For 18 films that contain silicon I computed the mean nearest-neighbour distance, surface energy and work function with r2SCAN in the unnamed code. The table gives the results.

```
crystal,crystal structure,film,mean nearest-neighbour distance (Å),surface energy (J/m²),work function (eV)
Hf2Si(100),I4/mcm,6.5 Å,2.68,2.776,2.869
Th3Si2(101),P4/mbm,5.4 Å,2.77,1.562,3.107
LaCu2Si2(100),I4/mmm,6.2 Å,2.52,1.563,3.865
MoSiSn(0001),P3_212,7.0 Å,2.55,1.345,4.295
CoNiSiGe(010),Pmc2_1,5.8 Å,2.23,2.299,4.327
Rh2SiGe(010),Pmc2_1,12.9 Å,2.36,2.266,4.543
ZrNi2Si2(100),I4/mmm,5.6 Å,2.33,2.399,4.566
Ru2SiGe(100),P2_1,19.2 Å,2.42,1.942,4.620
Pd5PtSi3(010),Amm2,11.1 Å,2.41,1.546,4.661
MoSiGe(100),I4mm,11.5 Å,2.59,2.441,4.754
CoIrSiGe(001),P2_1,4.7 Å,2.30,1.371,4.755
HfCoNiSi2(010),C2/m,3.7 Å,2.30,2.318,4.755
TiSiGe(001),P2/c,9.0 Å,2.52,1.687,4.757
NiRu2Si6(100),Immm,5.8 Å,2.34,1.424,4.854
NiPdSiGe(010),Pmn2_1,17.2 Å,2.36,1.452,4.866
Co2PdSi6(10-10),P-3m1,6.5 Å,2.28,1.790,5.043
Co2NiSi6(100),I4/mmm,7.5 Å,2.29,1.833,5.109
Pt2Si(10-10),P-62m,11.2 Å,2.40,1.564,5.123
```

There is no clear pattern connecting the surface energy with the work function in these data. At the top of the range in surface energy is Hf2Si(100) with 2.776 J/m², at the bottom MoSiSn(0001) with 1.345 J/m².